Calculated formation energy, lattice parameter a and minimum optical phonon frequency of crystals of space group I4/mcm that contain gallium

Calculated values of formation energy, lattice parameter a and minimum optical phonon frequency are reported here for 8 crystals of space group I4/mcm that contain gallium. All calculations used MACE-MPA-0 as implemented in MACE.

```
crystal  formation energy (eV/atom)  a (Å)  min. optical phonon at Γ (cm⁻¹)
LuGaO3                      -2.7215   5.38                           -244.6
GaInS3                      -0.1425   6.64                           -195.6
GaBiO3                      -1.5865   5.50                           -177.5
AlGaS2                      -0.7257   7.50                            -94.2
AlGaTe2                     -0.3591   8.32                            -42.2
Th2GaH4                     -0.5752   7.54                            -40.3
Na2Ga                       -0.0504   7.90                             68.2
Zr2Ga                       -0.4737   6.75                             73.5
```

A higher minimum optical phonon frequency mostly goes with a larger lattice parameter a in this table. The tendency does not hold for Zr2Ga compared with AlGaTe2. With minimum optical phonon frequency values of 73.5 cm⁻¹ and -42.2 cm⁻¹, their lattice parameters a are 6.75 Å and 8.32 Å, so the lattice parameter a of Zr2Ga is smaller. Of all entries, Zr2Ga shows the highest minimum optical phonon frequency (73.5 cm⁻¹) and LuGaO3 the lowest (-244.6 cm⁻¹). In the phonon table, negative frequencies stand for imaginary ones. An imaginary frequency means that the structure is not stable in this form.